This table holds calculated density, mean nearest-neighbour distance and minimum direct gap for 13 crystals that contain indium. The calculations were done in VASP 6.6.1 at the PBE+D3(BJ) level. The mean atomic mass in the table is not a result of the calculations. It follows directly from the formula.

| crystal | structure | density (g/cm³) | mean nearest-neighbour distance (Å) | mean atomic mass (u) | minimum direct gap (eV) |
|---|---|---|---|---|---|
| AlInS3 | Cm | 3.818 | 2.392 | 47.6 | 1.93 |
| VInN2Cl2 | Cm | 3.905 | 2.066 | 44.1 | 1.43 |
| Al2InAs3 | I-4m2 | 4.440 | 2.491 | 65.6 | 1.06 |
| GaIn3S4 | Pm | 4.524 | 2.455 | 67.8 | 0.83 |
| InBiSe3 | R3m | 6.995 | 2.798 | 112.1 | 0.77 |
| In2NCl | R3m | 5.186 | 2.473 | 69.8 | 0.67 |
| In2BrN | R3m | 5.654 | 2.544 | 80.9 | 0.59 |
| NaInCl4 | P3m1 | 3.180 | 2.663 | 46.6 | 0.52 |
| Ga2In4Se5S | Cm | 5.241 | 2.527 | 85.5 | 0.47 |
| Ga4In4Se7S | Pm | 5.177 | 2.548 | 82.7 | 0.44 |
| GaInAsP | R3m | 4.975 | 2.433 | 72.6 | 0.34 |
| GaInN2 | P3m1 | 6.484 | 2.004 | 53.1 | 0.28 |
| InSb3Se6 | R3m | 6.110 | 2.803 | 95.4 | 0.21 |

The largest mean nearest-neighbour distance in the table belongs to InSb3Se6, at 2.803 Å. The smallest belongs to GaInN2, at 2.004 Å. As a rule, the mean atomic mass is higher where the mean nearest-neighbour distance is larger, though the rule is not strict. The tendency does not hold for NaInCl4 and GaInAsP. With 2.663 Å against 2.433 Å, NaInCl4 has the larger mean nearest-neighbour distance, but with 46.6 u against 72.6 u, its mean atomic mass is lower. These calculations say nothing about whether all of the crystals can be made, and several of them exist only on paper.